Using VASP 6.6.1, I obtained the volume per atom and formation energy of 13 crystals of space group Cm at the PBE level. These calculated values are listed in the table. The mean atomic mass column requires no calculation, as it is determined by the formula of each crystal.

```
crystal         mean atomic mass (u)  volume per atom (Å³)  formation energy (eV/atom)
AlB6Sb7                        67.44                 19.89                        0.38
GeSnSb4Te8                    121.37                 34.56                       -0.06
Al2GaIn3Sb4As2                 92.09                 30.87                       -0.17
Al2GaB3P6                      28.50                 16.14                       -0.20
Ge2Sb2S5                       61.01                 25.16                       -0.20
Pr7Ga3Co2                     109.45                 26.04                       -0.26
GaIn2As3                       87.35                 27.61                       -0.26
Al4Ga2InAs6P                   60.19                 23.96                       -0.41
TaNbAs3P                       88.27                 17.84                       -0.54
Mg2Zn2TeSe3                    67.99                 26.80                       -0.88
Al4GaInN6                      31.38                 11.64                       -0.96
Li4SiGeS6                      26.74                 20.36                       -0.99
Zr3Ti3MoN7                     43.66                 10.83                       -1.48
```

I observe a general tendency for the volume per atom to be larger in crystals whose mean atomic mass is higher, with some exceptions. An exception is TaNbAs3P: its mean atomic mass of 88.27 u is higher than that of Ge2Sb2S5 (61.01 u), but its volume per atom is smaller, 17.84 Å³ compared with 25.16 Å³. The calculated volume per atom is smallest for Zr3Ti3MoN7, with 10.83 Å³, and largest for GeSnSb4Te8, with 34.56 Å³.